## Ionisation energy, minimum direct gap and electron affinity of films with (010) faces

Here we give calculated ionisation energy, minimum direct gap and electron affinity for 10 films with (010) faces. All values come from PBE runs in GPAW. Geometries were relaxed with PBEsol before the runs reported here.

```
crystal,crystal structure,film,ionisation energy (eV),minimum direct gap (eV),electron affinity (eV)
HfO2(010),Pca2_1,10.0 Å,7.069,3.7,3.44
ZrHfO4(010),Pmmn,8.9 Å,5.062,3.1,1.99
LiC(010),Immm,7.2 Å,5.993,2.9,3.16
BaH2(010),Pnma,4.1 Å,4.142,2.7,1.42
GaHO2(010),Pnma,7.4 Å,6.644,2.6,4.04
BiSI(010),Pnma,8.3 Å,5.728,2.0,3.81
ZnCd2SeS2(010),Imm2,18.2 Å,5.751,1.4,4.35
ZrS2(010),P2_1/c,9.5 Å,4.117,1.1,3.33
ZnCdSnO4(010),–,"10 Å, Zn at the surface",6.787,1.0,5.74
Cd2SnO4(010),Pbam,9.9 Å,5.897,0.7,5.22
```

As the electron affinity rises, the minimum direct gap mostly drops, though not in every case. HfO2(010) runs against this trend: its electron affinity is larger than that of BaH2(010) (3.44 eV against 1.42 eV), yet its minimum direct gap, at 3.7 eV, is larger than the 2.7 eV of BaH2(010). Here too the tendency fails, for GaHO2(010) and ZrS2(010). GaHO2(010) has the larger electron affinity (4.04 eV against 3.33 eV), and still its minimum direct gap is larger (2.6 eV against 1.1 eV for ZrS2(010)).